A table of effective hole mass and effective electron mass for crystals of two elements

For each of 11 crystals of two elements, the table shows the effective hole mass and effective electron mass. These are calculated values (HSE06+D3, VASP).

<table>
<tr><th>crystal</th><th>hole mass (mₑ)</th><th>electron mass (mₑ)</th></tr>
<tr><td>CO2 (Pnma)</td><td>3.95</td><td>0.734</td></tr>
<tr><td>CO2 (Cmce)</td><td>2.99</td><td>0.706</td></tr>
<tr><td>SnF4 (C2/c)</td><td>1.73</td><td>0.450</td></tr>
<tr><td>SiS2 (P2_1/c)</td><td>1.57</td><td>0.642</td></tr>
<tr><td>PtS2 (CdI2 type)</td><td>1.18</td><td>0.318</td></tr>
<tr><td>SnS2 (R-3m)</td><td>0.81</td><td>0.539</td></tr>
<tr><td>MoS2 (P6_3/mmc)</td><td>0.72</td><td>0.569</td></tr>
<tr><td>SnSe2 (P6_3mc)</td><td>0.44</td><td>0.320</td></tr>
<tr><td>GaSe (P-6m2)</td><td>0.36</td><td>0.151</td></tr>
<tr><td>SiSe2 (CdI2 type)</td><td>0.35</td><td>0.316</td></tr>
<tr><td>HfSe2 (CdI2 type)</td><td>0.26</td><td>0.465</td></tr>
</table>

- Ordering the crystals by rising effective electron mass puts them roughly in order of rising effective hole mass too.
- Compare MoS2 and SnF4. The effective electron mass is 0.569 mₑ for MoS2 and 0.450 mₑ for SnF4, so MoS2 has the larger effective electron mass. Still, its effective hole mass of 0.72 mₑ is smaller than the 1.73 mₑ of SnF4.
- Likewise, HfSe2 has a larger effective electron mass than PtS2, at 0.465 mₑ against 0.318 mₑ, and still a smaller effective hole mass, at 0.26 mₑ against 1.18 mₑ.
- In the table, 4 crystals contain selenium. Their mean effective hole mass is 0.35 mₑ, compared with 1.85 mₑ for the rest.
- CO2 (Pnma) has the largest effective hole mass in the table, at 3.95 mₑ. HfSe2 has the smallest effective hole mass, at 0.26 mₑ.